I ran 11 crystals that contain aluminium through VASP at the r2SCAN level. The table gives their density, effective electron mass, minimum direct gap and mean nearest-neighbour distance.

```
crystal      structure  density (g/cm³)  electron mass (mₑ)  minimum direct gap (eV)  mean nearest-neighbour distance (Å)
SrZrAl2O6       P4/mmm              5.5                 0.6                     2.73                               1.9791
LaYAl2O6          Imm2              6.0                 0.8                     4.67                               1.9829
Y3AlInN5           R3m              6.1                 0.4                     1.86                               2.3287
AlAgHg2S4        I-42m              5.9                 0.1                     0.90                               2.3762
Al2Sn2O7          C2/m              4.8                 0.3                     2.39                               1.8086
Al3Ga2InSb6         Pm              4.9                 0.1                     0.85                               2.6754
Al4Ga2Sb5As         Cm              4.6                 0.2                     0.83                               2.5987
Al4SbAs2P          I-4              3.6                 0.3                     1.45                               2.4484
LaSc2AlO6       Pmn2_1              4.9                 1.9                     4.14                               1.9509
AlGa3SbAs3          Cm              5.0                 0.1                     0.80                               2.4748
Al5B2As7           R3m              4.0                 0.1                     0.67                               2.2949
```

For mean nearest-neighbour distance, Al3Ga2InSb6 is at the top with 2.6754 Å. Al2Sn2O7 is at the bottom with 1.8086 Å. Crystals with a larger minimum direct gap mostly have a smaller mean nearest-neighbour distance. It's a tendency, not a rule. Al2Sn2O7 and LaYAl2O6 are a counterexample. With 4.67 eV against 2.39 eV, LaYAl2O6 has the larger minimum direct gap. But its mean nearest-neighbour distance is larger: 1.9829 Å, against 1.8086 Å for Al2Sn2O7.